The table below lists maximum shift of a host atom and maximum gap near the Fermi level for 20 point defects in crystals that contain titanium, all calculated with PBEsol in the unnamed code.

| crystal | crystal structure | defect | max. shift of a host atom (Å) | max. gap near the Fermi level (eV) |
|---|---|---|---|---|
| TiCdCu2S4 | I-42m | Ti vacancy, cell of 31 atoms | 0.215 | 0.343 |
| ZrTi2Pb3O9 | Pmm2 | O vacancy (site 2 of 6), cell of 29 atoms | 0.195 | 0.810 |
| Ti2SiGeO8 | Immm | O vacancy (next to 1 Ge, 1 Si and 1 Ti), cell of 35 atoms | 0.646 | 0.904 |
| ZrTiGe2O8 | C222 | O vacancy (next to 2 Ge, 2 O and 1 Ti), cell of 35 atoms | 0.479 | 1.548 |
| ZrTiO4 | Pmma | Ti vacancy, cell of 47 atoms | 0.491 | 1.733 |
| CaTi2PbO6 | P4mm | Ca-on-Ti antisite (site 2 of 2), cell of 40 atoms | 0.267 | 1.851 |
| Ba2ZrTiO6 | Fm-3m | Ba interstitial, cell of 31 atoms | 0.614 | 1.866 |
| BaSrTi2O6 | Pmm2 | O interstitial, cell of 31 atoms | 0.955 | 1.938 |
| CaTiO3 | cubic perovskite | Ca vacancy, cell of 39 atoms | 0.121 | 2.068 |
| HfTiPb2O6 | P4mm | Ti vacancy, cell of 39 atoms | 1.414 | 2.159 |
| BaTiO3 | P4mm | Ti vacancy, cell of 39 atoms | 0.227 | 2.190 |
| ZrHf2TiO8 | Pm | Hf vacancy (site 1 of 2), cell of 23 atoms | 0.393 | 2.194 |
| SrCaTi2O6 | I-42m | Ca vacancy, cell of 39 atoms | 0.233 | 2.214 |
| SrTiO3 | P4/mmm | Ti vacancy, +1.5% biaxial strain in the (001) plane, cell of 29 atoms | 0.172 | 2.373 |
| TiO2 | I4_1/amd | O interstitial, cell of 31 atoms | 0.697 | 2.383 |
| HfTiO4 | P2_1 | Ti vacancy, cell of 23 atoms | 0.355 | 2.455 |
| Ba2HfTiO6 | Fm-3m | Ba vacancy, cell of 39 atoms | 0.073 | 2.632 |
| ThTi2O6 | C2/c | Th interstitial, cell of 37 atoms | 0.494 | 2.641 |
| TiZnO3 | R-3 | O interstitial, cell of 41 atoms | 0.622 | 2.794 |
| K2TiF6 | P-3m1 | F interstitial, cell of 28 atoms | 0.671 | 3.839 |

For these crystals, the maximum shift of a host atom does not follow the maximum gap near the Fermi level in any consistent way. For the Ti vacancy in HfTiPb2O6 the maximum gap near the Fermi level is 2.159 eV, for the Hf vacancy in ZrHf2TiO8 it is 2.194 eV, which is nearly the same. The maximum shift of a host atom, however, is 1.414 Å for the Ti vacancy in HfTiPb2O6 and 0.393 Å for the Hf vacancy in ZrHf2TiO8.